Calculated mean nearest-neighbour distance and effective electron mass of crystals that contain gallium

Calculated with r2SCAN in the unnamed code, the mean nearest-neighbour distance and effective electron mass of 12 crystals that contain gallium are collected in the table below.

```
crystal        structure  mean nearest-neighbour distance (Å)  electron mass (mₑ)
Ga3In2N5           I-4m2                                2.002                 0.1
Ga2InAg3S6          C2/m                                2.390                 0.2
Ga2O3             Pna2_1                                1.872                 0.3
AlGaCu2O4           R-3m                                1.878                 0.6
LuGa3O6               R3                                1.955                 0.3
Ga3InN4             P3m1                                1.963                 0.1
Ga4SiGeS2            I-4                                2.399                 0.1
AlGaIn2O6             Cm                                1.944                 0.2
Sc3GaIn2N6          C2/m                                2.209                 0.1
Y3Ga2InN6           P3m1                                2.090                 0.2
GaAl3N4               Cm                                1.894                 0.3
Zn3Ga3Sb2AsS3         Cm                                2.413                 0.1
```

The effective electron mass and the mean nearest-neighbour distance tend to move in opposite directions: crystals with a larger effective electron mass mostly show a smaller mean nearest-neighbour distance. An exception is Ga2InAg3S6 against Ga3InN4: Ga2InAg3S6 has the larger effective electron mass of the two (0.2 mₑ against 0.1 mₑ), yet its mean nearest-neighbour distance of 2.390 Å is larger than that of Ga3InN4 (1.963 Å). Among these crystals, Zn3Ga3Sb2AsS3 has the largest mean nearest-neighbour distance, at 2.413 Å, while Ga2O3 has the smallest, at 1.872 Å. It remains open from calculations of this kind whether all these crystals can be made, since some exist only on paper.